Using UPET at the PET-MAD-S 1.6 level, we computed the mean nearest-neighbour distance and in-plane Young's modulus of 12 single layers. The table collects these results.

| crystal | mean nearest-neighbour distance (Å) | in-plane Young's modulus (N/m) |
|---|---|---|
| Ga2In2TeSe3 | 2.59 | 55.7 |
| Ga2SeS | 2.40 | 78.6 |
| ZrS2 | 2.57 | 73.6 |
| GeSiC2 | 1.80 | 154.5 |
| WO2 | 2.04 | 230.9 |
| NbSe2 | 2.61 | 54.2 |
| MoS2 | 2.41 | 126.7 |
| PbSb2Te4 | 3.10 | 52.1 |
| Al2GaIn3Se3S3 | 2.48 | 64.5 |
| MoTeSe | 2.60 | 91.1 |
| TiTe2 | 2.78 | 42.8 |
| B4P3N | 1.64 | 171.0 |

- Of the crystals in the table, PbSb2Te4 has the largest mean nearest-neighbour distance, 3.10 Å, and B4P3N has the smallest, 1.64 Å.
- Compare the mean nearest-neighbour distance with the in-plane Young's modulus: where the first is larger, the second is usually lower.
- The tendency does not hold for MoTeSe and Al2GaIn3Se3S3. The mean nearest-neighbour distance of MoTeSe is larger, 2.60 Å against 2.48 Å, but its in-plane Young's modulus, 91.1 N/m, is higher than that of Al2GaIn3Se3S3, 64.5 N/m.